## Table of density and mean nearest-neighbour distance: crystals of two elements

For 7 crystals of two elements, the density and mean nearest-neighbour distance were calculated with EAM using LAMMPS 22 Jul 2025, and the table gives the results. Unlike the other columns, the mean atomic mass follows directly from the formula.

```
crystal	structure	density (g/cm³)	mean atomic mass (u)	mean nearest-neighbour distance (Å)
ZrFe2	cubic Laves	8.21	67.6	2.579
Co7Pd3	P3m1	9.78	73.2	2.538
FeMo2	P-3m1	9.53	82.6	2.636
CuAu4	R-3m	17.58	170.3	2.766
PdPt3	I4/mmm	19.27	172.9	2.761
Ta2W	Fmmm	17.60	181.9	2.790
Au3W	Fm-3m	18.46	193.7	2.828
```

Crystals with a higher mean atomic mass mostly have a higher density as well. FeMo2 and Co7Pd3 run against this tendency: FeMo2 has the higher mean atomic mass (82.6 u against 73.2 u), yet its density is lower, 9.53 g/cm³ against 9.78 g/cm³. The relation is simple: density is mean atomic mass over volume per atom. Masses in u and volumes in Å³ give g/cm³ after multiplying by 1.6605.